Poisson's ratio and mean nearest-neighbour distance across a set of elemental crystals

The table below lists the Poisson's ratio and mean nearest-neighbour distance of 10 elemental crystals, all calculated with LAK in VASP 6.6.1.

```
crystal  structure  Poisson's ratio  mean nearest-neighbour distance (Å)
Ta             bcc             0.35                                2.912
Mo             bcc             0.30                                2.768
W              bcc             0.29                                2.758
Cr             bcc             0.28                                2.479
Co             fcc             0.28                                2.538
Ni             fcc             0.28                                2.508
Na             bcc             0.27                                3.644
Ru             fcc             0.25                                2.714
Sn         diamond             0.23                                2.913
Ge         diamond             0.17                                2.508
```

The Poisson's ratio ranges from 0.17 for Ge to 0.35 for Ta. In this table the Poisson's ratio and the mean nearest-neighbour distance show no clear relation to each other. Averaged over the 5 crystals that have the bcc structure, the Poisson's ratio is 0.30. For the remaining crystals the average is 0.24.